### Results for crystals of four elements (shear modulus, bulk modulus, formation energy and minimum optical phonon frequency)

For this table I ran UPET 0.3.1 with PET-OMat-S+D3(BJ) on 17 crystals of four elements and took their shear modulus, bulk modulus, formation energy and minimum optical phonon frequency from the output.

| crystal | structure | shear modulus (GPa) | bulk modulus (GPa) | formation energy (eV/atom) | min. optical phonon at Γ (cm⁻¹) |
|---|---|---|---|---|---|
| Sc6AlInN8 | Pmmm | 142.4 | 204.0 | -1.7031 | 123.5 |
| Sc2Al3InN6 | P31m | 68.6 | 158.5 | -1.2743 | 154.6 |
| Mg2SiSnN4 | I-4 | 77.0 | 149.0 | -0.8979 | 222.3 |
| Al2Ga5InP8 | Cm | 44.9 | 80.5 | -0.4038 | 49.5 |
| AlGa2As2P | Imm2 | 41.7 | 73.4 | -0.3731 | 72.0 |
| Ga3In2AsP4 | Imm2 | 37.8 | 70.4 | -0.2766 | 54.1 |
| Al2In3SbP4 | Cm | 31.1 | 64.9 | -0.2504 | 38.2 |
| MgZn2Cd3S6 | P3m1 | 20.2 | 62.6 | -0.8590 | 27.5 |
| Mo3TeSeS4 | Cm | 35.9 | 58.5 | -0.8318 | 105.1 |
| Al3Ga5Sb6As2 | Pm | 29.6 | 54.5 | -0.1169 | 34.6 |
| Mg5TeSeS3 | Imm2 | 15.2 | 51.7 | -1.2843 | 40.7 |
| MgCu2GeTe4 | I-42m | 17.8 | 51.0 | -0.1978 | 38.0 |
| Ti3SnN4Cl4 | Cmm2 | 28.7 | 45.0 | -1.3389 | 84.4 |
| Mn2Cd4Te3Se3 | Pm | 11.9 | 44.4 | -0.3636 | 22.5 |
| Bi2Sb2Te5Se | P2/m | 17.2 | 39.2 | -0.2079 | 42.3 |
| Hf2TeSeS2 | Pm | 24.9 | 33.6 | -1.3814 | 60.2 |
| In6Te3Se2S | Cm | 12.2 | 26.5 | -0.3797 | 28.5 |

I get the highest shear modulus for Sc6AlInN8 (142.4 GPa) and the lowest shear modulus for Mn2Cd4Te3Se3 (11.9 GPa). I see a general trend: a higher bulk modulus usually comes with a higher shear modulus. I'd point out Mg5TeSeS3 and Hf2TeSeS2 as a counterexample. Mg5TeSeS3 has a bulk modulus of 51.7 GPa and Hf2TeSeS2 one of 33.6 GPa, while their shear moduli are 15.2 GPa and 24.9 GPa, so the shear modulus of Mg5TeSeS3 is lower. If I take only the 4 crystals that contain nitrogen, the shear modulus averages 79.2 GPa. The others average 26.2 GPa.